Below, 11 crystals of space group Aem2 are listed together with their band gap, formation energy and mean nearest-neighbour distance. All values were computed in VASP with rev-vdW-DF2.

| crystal | band gap (eV) | formation energy (eV/atom) | mean nearest-neighbour distance (Å) |
|---|---|---|---|
| GaBN2 | 2.568 | −0.68 | 1.56 |
| ZnSnO2 | 1.708 | −1.37 | 1.99 |
| GeSnO2 | 1.521 | −1.26 | 1.99 |
| MgSnO2 | 1.161 | −2.02 | 2.06 |
| InBN2 | 0.936 | −0.35 | 1.62 |
| Ge2NF | 0.484 | −0.47 | 2.00 |
| GaBSb2 | 0.000 | 0.47 | 2.38 |
| GaBP2 | 0.000 | 0.09 | 1.96 |
| ScBN2 | 0.000 | −1.35 | 1.61 |
| GaBAs2 | 0.000 | 0.36 | 2.06 |
| As5P | 0.000 | 0.05 | 2.45 |

A larger band gap is, for most entries, accompanied by a lower formation energy. One exception concerns InBN2 and ScBN2. The band gap is larger for InBN2 (0.936 eV) than for ScBN2 (0.000 eV), whereas the formation energy is higher for InBN2 (−0.35 eV/atom) than for ScBN2 (−1.35 eV/atom). Likewise, GaBN2 combines a larger band gap than MgSnO2 (2.568 eV versus 1.161 eV) with a higher formation energy (−0.68 eV/atom versus −2.02 eV/atom).